**A table of films with (110) faces with their work function and mean nearest-neighbour distance**

The table below listed the work function and mean nearest-neighbour distance of 14 films with (110) faces, all calculated with PBE in CP2K 2026.2.

```
crystal           crystal structure                    film  work function (eV)  mean nearest-neighbour distance (Å)
BP(110)                 zinc blende                   4.8 Å               5.892                               1.9307
TaNbC2(110)                  P4/mmm                   6.7 Å               3.586                               2.1612
LuTiN2(110)                  P4/mmm                   6.7 Å               2.247                               2.1619
InN(110)                  rock salt                   8.2 Å               4.557                               2.2957
NiPtSi2(110)                   P4mm                   9.2 Å               4.887                               2.3666
NiPdSiGe(110)                  Pmm2                   9.3 Å               4.511                               2.4290
NiPtRu2(110)                   P4mm                   9.5 Å               5.040                               2.5612
W(110)                          bcc                   4.5 Å               4.578                               2.6084
PdIr(110)                    P4/mmm                   7.8 Å               5.229                               2.6670
AlAu2(110)                        –  9 Å, Al at the surface               4.867                               2.7166
Ta(110)                         bcc                  13.9 Å               4.916                               2.8116
Ti6HgSn3Pb2(110)                  –  7 Å, Pb at the surface               4.091                               2.8744
PbS(110)                  rock salt                  10.6 Å               4.249                               2.8938
NaTl3Pb2(110)                     –  8 Å, Pb at the surface               3.691                               3.3222
```

Reading down the column, we found the largest mean nearest-neighbour distance for NaTl3Pb2(110) (3.3222 Å) and the smallest mean nearest-neighbour distance for BP(110) (1.9307 Å). In this table, the work function and the mean nearest-neighbour distance showed no clear relation to each other.